This entry collects the band gap and ionisation energy of 10 films that contain magnesium. The values are results of PBEsol+D3 calculations performed with SIESTA 5.4.2. All structures used here were first relaxed with PBEsol.

| crystal | crystal structure | film | band gap (eV) | ionisation energy (eV) |
|---|---|---|---|---|
| MgZnO2(10-10) | R-3m | 5.2 Å | 0.7 | 3.9 |
| Mg3P2(11-20) | P-3m1 | 8.3 Å | 1.0 | 4.2 |
| Mg3ZnS4(11-20) | R-3m | 5.5 Å | 0.3 | 4.3 |
| MgSiN2(100) | Pna2_1 | 13.2 Å | 2.3 | 4.7 |
| Mg2HgTe2Se(100) | Imm2 | 9.0 Å | 1.7 | 5.5 |
| MgZnTe2(11-20) | R3m | 4.4 Å | 3.0 | 5.7 |
| MgZn4S5(100) | I-4 | 17.1 Å | 1.7 | 5.9 |
| MgZn5O6(10-10) | P31m | 9.7 Å | 1.7 | 6.1 |
| MgZnCd2S4(010) | Cm | 6.0 Å | 2.7 | 6.2 |
| Na2MgCl4(100) | Pbam | 13.7 Å | 4.1 | 6.5 |

In general, a larger band gap is accompanied by a higher ionisation energy, though the relation is not strict. The tendency does not hold for MgSiN2(100) and MgZn4S5(100). With a band gap of 2.3 eV, MgSiN2(100) lies above MgZn4S5(100) at 1.7 eV, yet the ionisation energy of MgSiN2(100) is lower, with 4.7 eV against 5.9 eV.